**Crystals that contain lead: shear modulus, elastic constant C44 and volume per atom**

This table collects the calculated shear modulus, elastic constant C44 and volume per atom of 14 crystals that contain lead. All values come from PET-OMat-S calculations carried out in UPET.

```
crystal,structure,shear modulus (GPa),C44 (GPa),volume per atom (Å³)
Cs2CdPbBr5Cl,P4/mmm,9.1,6.2,38.5
GeSnPb2,P3m1,7.4,7.0,35.3
CdPb2Te3,P-3m1,12.2,15.1,33.2
Pb2TeSe,R-3m,19.0,32.0,32.6
La5Pb3Br,P6_3/mcm,25.5,24.9,32.6
SiPb,zinc blende,27.6,34.4,31.2
ZnPbS2,P4/mmm,28.8,21.3,22.5
IrPb,NiAs type,39.6,66.6,21.7
NaInPtPb,F-43m,13.0,19.0,21.4
CdCu2Pb,Heusler,5.2,6.8,18.7
Mn2Al2GaPb,P4mm,43.9,33.0,17.0
FeRu2Pb,Heusler,64.0,77.6,15.9
ZnWPb2O6,Fm-3m,41.0,50.7,13.3
SrRu2PbO6,Fm-3m,56.8,57.2,12.6
```

The elastic constants C44 and shear moduli broadly rise together: crystals with a higher elastic constant C44 mostly show a higher shear modulus. The tendency does not hold for Pb2TeSe and ZnPbS2. Here the crystal with the higher elastic constant C44, Pb2TeSe (32.0 GPa against 21.3 GPa), has the lower shear modulus (19.0 GPa against 28.8 GPa).

The 3 crystals that contain cadmium have a mean elastic constant C44 of 9.4 GPa, against 38.5 GPa for the rest. The elastic constant C44 ranges from 6.2 GPa for Cs2CdPbBr5Cl to 77.6 GPa for FeRu2Pb.